Listed below are 11 crystals of space group I4mm together with their formation energy and mean nearest-neighbour distance, as calculated with SevenNet-l3i5 in SevenNet 0.13.0. The mean atomic mass is included for reference. It comes from the formula, not from the calculations.

| crystal | formation energy (eV/atom) | mean atomic mass (u) | mean nearest-neighbour distance (Å) |
|---|---|---|---|
| TaNbMo | −0.096 | 123.3 | 2.80 |
| HfVNi4Pd2Ge4 | −0.455 | 80.6 | 2.42 |
| K2WBr5Cl | −1.188 | 77.4 | 2.77 |
| Ba4TiSn3S12 | −1.170 | 66.9 | 2.57 |
| BaCuSnS4 | −0.555 | 64.0 | 2.60 |
| SrCuPbO4 | −1.269 | 60.3 | 2.12 |
| Cs2SiCl5F | −1.839 | 54.5 | 2.43 |
| LuYMgO4 | −3.073 | 50.3 | 2.02 |
| Al3FeCo2Ni2 | −0.494 | 46.5 | 2.46 |
| CaLaScO4 | −2.754 | 41.1 | 2.03 |
| Mg2ZrTiO6 | −2.733 | 28.4 | 1.93 |

The formation energy is highest for TaNbMo (−0.096 eV/atom) and lowest for LuYMgO4 (−3.073 eV/atom). There is a general tendency for the mean nearest-neighbour distance to be larger where the formation energy is higher. One exception is HfVNi4Pd2Ge4: its formation energy of −0.455 eV/atom is higher than that of K2WBr5Cl (−1.188 eV/atom), but its mean nearest-neighbour distance, 2.42 Å, is smaller than the 2.77 Å of K2WBr5Cl. A useful split is between the 4 crystals that contain oxygen and the others. The mean formation energy is −2.457 eV/atom for the former and −0.828 eV/atom for the latter.